Using the unnamed code, LDA calculations were carried out for 17 crystals that contain hafnium. The table holds their calculated density, mean nearest-neighbour distance and formation energy. The mean atomic mass column followed directly from each formula and was not calculated.

```
crystal     structure  density (g/cm³)  mean atomic mass (u)  mean nearest-neighbour distance (Å)  formation energy (eV/atom)
Hf2Ir          I4/mcm           16.140                 183.1                               2.7384                       -0.68
Sc3HfIr8          R3m           15.973                 154.3                               2.7096                       -0.72
Hf2Au          I4/mmm           15.913                 184.7                               2.9135                       -0.46
HfW2MoN4           Pm           14.254                  87.3                               2.1550                       -0.99
Hf3W3Mo2N8         Pm           13.980                  86.9                               2.1664                       -1.19
Hf6C5N           C2/m           13.386                  95.4                               2.2770                       -1.23
Hf2Ag          I4/mmm           13.355                 155.0                               2.9394                       -0.14
Hf2MoN3          Immm           12.806                  82.5                               2.1835                       -1.60
Hf2Zn          I4/mmm           12.698                 140.8                               2.8378                       -0.17
HfVNi4           Pmmn           10.643                  77.4                               2.4380                       -0.34
Hf3Nb3C4         P3m1           10.515                  86.2                               2.1776                       -0.58
BaSrHf2O6      Pmc2_1            8.281                  67.8                               2.1650                       -3.69
HfIn2CdO6       P-6m2            7.716                  61.7                               2.0543                       -2.05
ZrHfO4         P2_1/c            7.503                  55.6                               2.0685                       -3.76
Hf2CS2         I4/mmm            7.416                  86.6                               2.3444                       -0.89
HfW2SnS8         Pmm2            6.673                  76.8                               2.4232                       -0.79
HfSi5N8           I-4            4.985                  30.8                               1.7459                       -1.32
```

Of all entries, Hf2Ag gave the highest formation energy (-0.14 eV/atom) and ZrHfO4 the lowest (-3.76 eV/atom). Crystals with a higher formation energy mostly had a larger mean nearest-neighbour distance as well. Against this, HfW2MoN4 had a higher formation energy than Hf2MoN3 (-0.99 eV/atom and -1.60 eV/atom), while its mean nearest-neighbour distance was smaller (2.1550 Å and 2.1835 Å). For the 3 entries that contain oxygen, the mean formation energy came to -3.17 eV/atom. For the others it came to -0.79 eV/atom.